The table lists 15 films with (11-20) faces with their band gap, electron affinity and ionisation energy. All values were calculated with HSE06@PBE in GPAW. Before these calculations, all structures had been relaxed with LDA.

```
crystal,crystal structure,film,band gap (eV),electron affinity (eV),ionisation energy (eV)
Sr2CaF6(11-20),P-3m1,3.9 Å,7.899,0.97,8.87
Zn4SeS3(11-20),P3m1,5.7 Å,3.842,2.99,6.83
MgZnSe2(11-20),R3m,4.0 Å,3.747,2.99,6.74
Zn2SeS(11-20),P3m1,3.8 Å,3.951,2.77,6.72
MgHgS2(11-20),R3m,8.1 Å,2.715,3.98,6.70
ZnSiN2(11-20),R3m,6.1 Å,2.850,3.72,6.57
K2ICl(11-20),R-3m,4.5 Å,4.885,1.39,6.28
Al2CO(11-20),P-6m2,3.4 Å,3.167,2.95,6.12
ZnTe(11-20),wurtzite,8.5 Å,3.030,2.77,5.80
Ga2AsP(11-20),R3m,7.8 Å,1.684,3.81,5.49
LaYO3(11-20),P-3m1,7.5 Å,4.104,1.09,5.19
SiGe3(11-20),R3m,"11.8 Å, H-capped",1.496,3.19,4.69
LiZnSb(11-20),P6_3mc,6.5 Å,0.749,3.91,4.66
Li3Sb(11-20),P6_3/mmc,9.1 Å,1.216,3.10,4.31
HfSiC2(11-20),P3m1,8.3 Å,2.011,2.16,4.17
```

Crystals with a larger electron affinity mostly have a smaller band gap. There are exceptions. HfSiC2(11-20) and Zn4SeS3(11-20) are a counterexample. With 2.99 eV against 2.16 eV, Zn4SeS3(11-20) has the larger electron affinity. But its band gap is larger: 3.842 eV, against 2.011 eV for HfSiC2(11-20). MgHgS2(11-20) and Li3Sb(11-20) also break the trend. The electron affinity of MgHgS2(11-20) is larger, at 3.98 eV against 3.10 eV. But the band gap of MgHgS2(11-20) is larger, at 2.715 eV against 1.216 eV.